### Calculated density of states near the Fermi level and mean nearest-neighbour distance of sheets that contain titanium

I ran GFN1-xTB calculations in tblite for 9 sheets that contain titanium, and the table gives the resulting density of states near the Fermi level and mean nearest-neighbour distance.

```json
[
  {"crystal": "ZrTiWS6", "DOS within 0.2 eV of the Fermi level (states/eV per atom)": 1.5, "mean nearest-neighbour distance (Å)": 2.4209},
  {"crystal": "TiMo2Se3S3", "DOS within 0.2 eV of the Fermi level (states/eV per atom)": 1.1, "mean nearest-neighbour distance (Å)": 2.4190},
  {"crystal": "TiMoS4", "DOS within 0.2 eV of the Fermi level (states/eV per atom)": 0.6, "mean nearest-neighbour distance (Å)": 2.4069},
  {"crystal": "ZrTiSe4", "DOS within 0.2 eV of the Fermi level (states/eV per atom)": 0.6, "mean nearest-neighbour distance (Å)": 2.5717},
  {"crystal": "TiWSeS3", "DOS within 0.2 eV of the Fermi level (states/eV per atom)": 0.5, "mean nearest-neighbour distance (Å)": 2.3988},
  {"crystal": "Ti3Se5S", "DOS within 0.2 eV of the Fermi level (states/eV per atom)": 0.5, "mean nearest-neighbour distance (Å)": 2.4169},
  {"crystal": "Ti2Se3S", "DOS within 0.2 eV of the Fermi level (states/eV per atom)": 0.4, "mean nearest-neighbour distance (Å)": 2.3978},
  {"crystal": "TiWSe2S2", "DOS within 0.2 eV of the Fermi level (states/eV per atom)": 0.4, "mean nearest-neighbour distance (Å)": 2.4182},
  {"crystal": "TiSeS", "DOS within 0.2 eV of the Fermi level (states/eV per atom)": 0.3, "mean nearest-neighbour distance (Å)": 2.3975}
]
```

There is a general tendency for the mean nearest-neighbour distance to be larger in crystals whose density of states near the Fermi level is higher, with some departures. One departure from the trend: TiMoS4 has a higher density of states near the Fermi level than TiWSe2S2 (0.6 states/eV per atom versus 0.4 states/eV per atom), while its mean nearest-neighbour distance is smaller (2.4069 Å versus 2.4182 Å). TiSeS shows the lowest density of states near the Fermi level (0.3 states/eV per atom), and ZrTiWS6 the highest (1.5 states/eV per atom).